This table gives computed densities of states near the Fermi level for 10 crystals that contain tin. The calculations used LAK as implemented in VASP. All structures had been relaxed with rev-vdW-DF2 before these calculations. The calculations do not produce the mean atomic mass. We obtain it from the formula of each crystal.

| crystal | mean atomic mass (u) | DOS within 0.2 eV of the Fermi level (states/eV per atom) |
|---|---|---|
| Si3SnC2 (P3m1) | 38 | 0.21 |
| Ti2Si3Sn2C3 (R3m) | 45 | 0.37 |
| TaSi4SnC4 (R3m) | 46 | 0.32 |
| Si3Ge2Sn2C3 (R3m) | 50 | 0.14 |
| TiMoSnS6 (Cm) | 51 | 0.41 |
| MoGeSnC (R3m) | 75 | 0.80 |
| TiSn2Se6 (C2/m) | 84 | 0.15 |
| SiSnPbC (R3m) | 92 | 0.25 |
| GeSnPbC (R3m) | 103 | 0.18 |
| ReSnTe4 (P3m1) | 136 | 0.77 |

The table gives no clear link between the mean atomic mass and the density of states near the Fermi level. The density of states near the Fermi level spans from 0.14 states/eV per atom for Si3Ge2Sn2C3 to 0.80 states/eV per atom for MoGeSnC.